Comparison of density and volume per atom across crystals of space group P2/m

The values of density and volume per atom shown here for 16 crystals of space group P2/m come from PW91 calculations carried out in SIESTA 5.4.2. The mean atomic mass was worked out from the formula of each crystal, not from the calculations.

```
crystal     mean atomic mass (u)  density (g/cm³)  volume per atom (Å³)
HfTi2NbN4                   52.9            8.345                10.525
Ta2NbWO8                    63.9            8.982                11.811
W3Mo                       161.9           16.679                16.116
HfTa2NbN4                   86.2           12.927                11.069
Ta2NbWSe8                  105.9            7.951                22.109
TaW5                       183.4           18.500                16.458
TaMo5                      110.1           11.275                16.217
Hf2TiN3                     74.5           11.036                11.207
Al3Cu2Ru5                   71.3            8.855                13.378
Ni3AuSn4                   106.0            9.232                19.062
Al6CoCu4Ru                  48.0            5.670                14.060
InCu7O4                     52.0            5.990                14.406
ReW6Mo                     173.2           17.954                16.014
Cs5RbBr6                   102.5            4.223                40.287
Zr2TiN3                     45.4            6.581                11.453
Ta2NbWS8                    74.6            6.464                19.162
```

A higher density tends to go with a higher mean atomic mass, although not in every case. Comparing HfTi2NbN4 and Cs5RbBr6 shows an exception. The density is higher for HfTi2NbN4 (8.345 g/cm³) than for Cs5RbBr6 (4.223 g/cm³). The mean atomic mass, however, is lower for HfTi2NbN4 (52.9 u) than for Cs5RbBr6 (102.5 u). Cs5RbBr6 is less dense than HfTi2NbN4 despite its heavier atoms. This is because each atom occupies more space: 40.287 Å³ against 10.525 Å³. Of all the entries, TaW5 comes out with the highest density (18.500 g/cm³) and Cs5RbBr6 with the lowest density (4.223 g/cm³).

With PW91, volumes usually come out slightly too large, so the densities are a little on the low side.